This table lists band gap, ionisation energy and electron affinity for 8 films that contain hydrogen. All values were calculated with PBE in CP2K.

| crystal | crystal structure | film | band gap (eV) | ionisation energy (eV) | electron affinity (eV) |
|---|---|---|---|---|---|
| Ca2OsH6(111) | Fm-3m | 8.3 Å | 2.8 | 3.756 | 0.98 |
| SrCaH4(010) | – | 14 Å, H at the surface | 3.0 | 3.849 | 0.89 |
| Sr2Ca2H7F(010) | – | 14 Å, F at the surface | 3.1 | 4.047 | 0.99 |
| NaH(001) | rock salt | 12.0 Å | 3.5 | 4.183 | 0.72 |
| Sr2Ca2H7Cl(010) | – | 14 Å, Cl at the surface | 3.2 | 5.711 | 2.49 |
| SrCa2H2F4(110) | – | 10 Å, H at the surface | 4.7 | 5.790 | 1.13 |
| Ca2HF3(010) | – | 7 Å, H at the surface | 4.9 | 5.843 | 0.94 |
| Sr2Ca2H7Br(010) | – | 14 Å, Br at the surface | 3.2 | 6.056 | 2.88 |

The ionisation energy ranges from 3.756 eV for Ca2OsH6(111) to 6.056 eV for Sr2Ca2H7Br(010). Crystals with a higher ionisation energy mostly have a larger band gap as well. Sr2Ca2H7Br(010) and SrCa2H2F4(110) run against this tendency. The ionisation energy of Sr2Ca2H7Br(010) is higher, at 6.056 eV against 5.790 eV. Yet its band gap is smaller, at 3.2 eV against 4.7 eV. Sr2Ca2H7Cl(010) and SrCa2H2F4(110) are close in ionisation energy (5.711 eV and 5.790 eV). They are far apart in band gap (3.2 eV and 4.7 eV).